### Data brief: transverse speed of sound, phonon-limited resistivity at 300 K and basal-plane product of resistivity and mean free path of crystals of space group P4/mmm

The table lists the transverse speed of sound, phonon-limited resistivity at 300 K and basal-plane product of resistivity and mean free path of 13 crystals of space group P4/mmm, calculated with PBEsol in the unnamed plane-wave code.

| crystal | transverse speed of sound (km/s) | resistivity from phonons at 300 K (μΩ cm) | basal-plane product of resistivity and mean free path (×10⁻¹⁶ Ω m²) |
|---|---|---|---|
| InCuAu2 | 1.4 | 10.3 | 8.9 |
| In4NiAg | 1.8 | 7.1 | 10.2 |
| TaNb | 1.9 | 18.2 | 4.4 |
| Cu5Ag | 2.3 | 2.2 | 7.3 |
| Ta3In | 2.3 | 26.5 | 14.8 |
| Ta3AlRu2 | 2.5 | 46.8 | 9.6 |
| Ti2NiMo | 2.6 | 29.4 | 7.8 |
| MgNbPt2 | 2.7 | 9.2 | 12.7 |
| Ta2WMo3 | 2.8 | 4.3 | 8.0 |
| TiRu2Ge | 3.2 | 26.4 | 17.8 |
| NbAl2Ru3 | 3.6 | 9.9 | 13.8 |
| Al3Cu | 3.6 | 4.0 | 6.7 |
| TiVC2 | 6.3 | 27.7 | 10.1 |

No clear link between the transverse speed of sound and the basal-plane product of resistivity and mean free path appears in these data. TiVC2 has the highest transverse speed of sound (6.3 km/s), while InCuAu2 has the lowest transverse speed of sound (1.4 km/s). Splitting the table, the 3 crystals that contain titanium give a mean transverse speed of sound of 4.0 km/s, and the rest give 2.5 km/s.